This table collects calculated minimum direct gap and formation energy for 14 crystals of space group P2_1/c, obtained with r2SCAN+D3(BJ) as implemented in VASP 6.6.1.

| crystal | minimum direct gap (eV) | formation energy (eV/atom) |
|---|---|---|
| Te3Cl2 | 1.585 | -0.40 |
| Se3Cl2 | 1.858 | -0.25 |
| C5Br4 | 2.077 | 0.11 |
| S3Cl2 | 2.089 | -0.19 |
| TeH3C4 | 2.110 | 0.18 |
| C5Cl4 | 2.328 | -0.09 |
| As2S3 | 2.391 | -0.23 |
| ZnH10C10N2Cl4 | 2.446 | -0.35 |
| P2S3 | 2.518 | -0.25 |
| H8SeC9 | 2.731 | -0.05 |
| H3C4S | 2.795 | 0.01 |
| H8C9O | 2.963 | -0.15 |
| C5F4 | 3.244 | -0.82 |
| H4C5 | 3.336 | -0.06 |

The formation energy ranges from -0.82 eV/atom for C5F4 to 0.18 eV/atom for TeH3C4. Between formation energy and minimum direct gap, the table shows no evident trend.